### Crystals that contain sulfur and their volume per atom and formation energy

Below you'll find the volume per atom and formation energy of 7 crystals that contain sulfur. Everything was calculated in VASP at the r2SCAN+rVV10 level.

| crystal | volume per atom (Å³) | formation energy (eV/atom) |
|---|---|---|
| GeSeS (P6_3mc) | 21.37 | −0.241 |
| WMoTe2SeS (P3m1) | 22.26 | −0.465 |
| TiPtS4 (P2/m) | 19.28 | −0.973 |
| TiPtS4 (P-3m1) | 19.33 | −1.043 |
| TaMo3S8 (Imm2) | 18.37 | −1.101 |
| HfWSeS3 (P3m1) | 20.57 | −1.156 |
| Cr2SCl2O (Pmm2) | 18.12 | −1.471 |

In most cases, a crystal with a higher formation energy also has a larger volume per atom. It doesn't hold for TiPtS4 (P2/m) compared with HfWSeS3. Its formation energy is higher (−0.973 eV/atom against −1.156 eV/atom), yet its volume per atom, at 19.28 Å³, is smaller than that of HfWSeS3, at 20.57 Å³. The range of volume per atom runs from 18.12 Å³ for Cr2SCl2O up to 22.26 Å³ for WMoTe2SeS. If you split off the 3 crystals that contain selenium, their average volume per atom is 21.40 Å³, compared with 18.77 Å³ for the others.